**Substitution energy, change in volume per atom and distance to the site's neighbours across nitrogen-doped crystals that contain selenium**

I ran PBEsol calculations in VASP for 8 nitrogen-doped crystals that contain selenium, and the table collects the resulting substitution energy, change in volume per atom and distance to the site's neighbours.

| crystal | crystal structure | defect | substitution energy (eV) | change in volume (%) | mean distance to neighbours (Å) |
|---|---|---|---|---|---|
| Cd4SeS3 | P3m1 | N-doped, cell of 32 atoms | 3.61 | −2.9 | 2.1771 |
| Mg2Zn2Se3S | P3m1 | N-doped, cell of 32 atoms | 3.03 | −3.2 | 2.0111 |
| Be3CdSe3S | R3m | N-doped, cell of 32 atoms | 1.88 | −3.3 | 1.6580 |
| In4SeS3 | Pm | N-doped, cell of 32 atoms | 2.79 | −3.5 | 2.1267 |
| ZnSe | wurtzite | N-doped, cell of 36 atoms | 2.51 | −3.7 | 1.9540 |
| Mg4Te2SeS | Amm2 | N-doped, cell of 32 atoms | 3.00 | −3.7 | 2.0332 |
| ZnCd2Te2Se | P3m1 | N-doped, cell of 24 atoms | 3.14 | −5.2 | 2.1711 |
| MgCdSeS | Pmm2 | N-doped, cell of 24 atoms | 2.94 | −5.5 | 2.0044 |

At the top end of the change in volume per atom column sits N-doped Cd4SeS3 with −2.9 %. At the bottom end sits N-doped MgCdSeS with −5.5 %. For these crystals, knowing the substitution energy does not help much in guessing the change in volume per atom.

For clarity, these are neutral defects, and the energies assume atoms are exchanged with the pure elements.